Density and lattice parameter a of crystals of space group F-43m that contain oxygen

We calculated the density and lattice parameter a for 12 crystals of space group F-43m that contain oxygen, using PET-OMat-S+D3(BJ) in UPET 0.3.1, and collected the results in the table that follows. The mean atomic mass is just the formula worked out, not something the calculations produce.

```
crystal     density (g/cm³)  mean atomic mass (u)   a (Å)
SrZrTiPbO6             6.67                 52.99  8.0821
KClO4                  2.18                 23.09  7.5040
KSrHfBiO6              7.05                 61.02  8.3163
RbClO4                 2.72                 30.82  7.6685
RbLaMgMoO6             5.82                 44.06  7.9521
BeWO4                  3.46                 42.81  7.8969
BaSrMnWO6              6.75                 55.97  8.1967
MgZnIn4O8              6.18                 48.35  8.9929
BeMoO4                 2.37                 28.16  7.7999
KLaMgMoO6              5.33                 39.43  7.8899
CsClO4                 3.08                 38.73  7.9453
LaMgTlMoO6             7.36                 55.95  7.9630
```

- The lattice parameter a and the mean atomic mass go the same way on the whole, in that the larger the one, the higher the other, as a rule rather than without fail.
- An exception is MgZnIn4O8: its lattice parameter a is larger than that of BaSrMnWO6 (8.9929 Å against 8.1967 Å), yet its mean atomic mass is lower (48.35 u against 55.97 u).
- Averaged over the 3 crystals that contain chlorine, the lattice parameter a is 7.7059 Å. For the remaining ones it is 8.1211 Å.